Reflectance at 589 nm, band gap and median optical transition energy in a set of crystals that contain aluminium

Here we look at 7 crystals that contain aluminium. Their reflectance at 589 nm, band gap and median optical transition energy were calculated with TASK, using VASP, and are given in the table. All crystal structures come from an earlier relaxation with HSE06. The mean atomic mass in the table is not a calculated result, since it follows directly from the formula.

\begin{tabular}{lrrrrr}
\hline
crystal & structure & reflectance at 589 nm (\%) & mean atomic mass (u) & band gap (eV) & median optical transition energy (eV) \\
\hline
LaAlO3 & cubic perovskite & 11 & 42.78 & 4.86 & 10.767 \\
LaYAl2O6 & P4/mmm & 11 & 37.78 & 4.51 & 10.714 \\
YAlO3 & cubic perovskite & 10 & 32.78 & 4.23 & 10.664 \\
Al2TeS2 & I4\_1md & 14 & 49.14 & 3.82 & 7.597 \\
AlGaTeS2 & Pmm2 & 16 & 57.69 & 3.26 & 7.149 \\
AlGaTeS2 & Imm2 & 16 & 57.69 & 2.98 & 7.151 \\
Al3B3SbP2N3 & P31m & 23 & 28.26 & 1.36 & 6.380 \\
\hline
\end{tabular}

Al3B3SbP2N3 comes out with the highest reflectance at 589 nm in the table, 23 %, while YAlO3 has the lowest, 10 %. Most of the time, the crystals whose reflectance at 589 nm is higher are the ones whose band gap is smaller. LaAlO3 and YAlO3 depart from this pattern. The reflectance at 589 nm is higher for LaAlO3 (11 %) than for YAlO3 (10 %), yet the band gap of LaAlO3, at 4.86 eV, is larger than the 4.23 eV found for YAlO3.